## Calculated minimum optical phonon frequency and maximum zone-centre phonon frequency without LO shift of crystals that contain lead

Calculations with PET-OMat-S in UPET provided the minimum optical phonon frequency and maximum zone-centre phonon frequency without LO shift for the 6 crystals that contain lead in the following table.

| crystal | min. optical phonon at Γ (cm⁻¹) | max. phonon at Γ, no LO shift (cm⁻¹) |
|---|---|---|
| Pb3TeSe2 (I4/mmm) | -31.4 | 108.1 |
| Cd2PbTe3 (P3m1) | 13.5 | 135.4 |
| Mg2Pb3Se2S3 (R3m) | 34.6 | 300.8 |
| BaMn2PbO6 (P-6m2) | -63.9 | 642.5 |
| Si2PbC3 (I-4m2) | 136.9 | 733.5 |
| Si5PbC6 (P31m) | 163.3 | 865.3 |

On the whole, the minimum optical phonon frequency follows the maximum zone-centre phonon frequency without LO shift, with a higher maximum zone-centre phonon frequency without LO shift usually accompanied by a higher minimum optical phonon frequency. This does not hold for BaMn2PbO6 and Cd2PbTe3. The maximum zone-centre phonon frequency without LO shift of BaMn2PbO6 is higher (642.5 cm⁻¹ against 135.4 cm⁻¹), while its minimum optical phonon frequency is lower (-63.9 cm⁻¹ against 13.5 cm⁻¹). The maximum zone-centre phonon frequency without LO shift ranges from 108.1 cm⁻¹ for Pb3TeSe2 to 865.3 cm⁻¹ for Si5PbC6. Where a frequency below is negative, it denotes an imaginary mode, which indicates that the structure is unstable as given.